This table covers 16 crystals that contain strontium. The columns give net spin moment per atom and formation energy, calculated with PBEsol using VASP 6.6.1.

| crystal | structure | net moment per atom (μB) | formation energy (eV/atom) |
|---|---|---|---|
| SrMnBi2 | P4/nmm | 0.00 | -0.325 |
| Sr4RuSbO8 | C2/m | 0.03 | -2.297 |
| Sr2VBiO6 | P4/mmm | 0.09 | -2.237 |
| Sr2CuWO6 | Fm-3m | 0.10 | -2.330 |
| SrLiTiH6 | F-43m | 0.11 | -0.205 |
| SrCa2IrO6 | Fm-3m | 0.16 | -1.877 |
| Sr2ZrRuO6 | I4/m | 0.20 | -2.671 |
| Sr2HfRuO6 | I4/m | 0.20 | -2.713 |
| SrVAs2 | P2_1/c | 0.25 | -0.560 |
| Sr3Ru2SnO9 | P4/mmm | 0.26 | -2.010 |
| Sr2CoCuO6 | P4/mmm | 0.30 | -1.642 |
| SrNiO2 | Pnma | 0.32 | -1.734 |
| SrCaTaFeO6 | F-43m | 0.45 | -2.632 |
| Sr2CrCuO4 | P4/mmm | 0.46 | -2.010 |
| Sr2MnTeO6 | I4/m | 0.50 | -2.127 |
| SrMnPt | Imma | 1.24 | -0.249 |

Of all entries, SrMnPt has the largest net spin moment per atom (1.24 μB). SrMnBi2 has the smallest (0.00 μB). Between the net spin moment per atom and the formation energy, this table shows no clear connection. Averaged over the 3 crystals that contain manganese, the net spin moment per atom is 0.58 μB. The remaining crystals give 0.23 μB.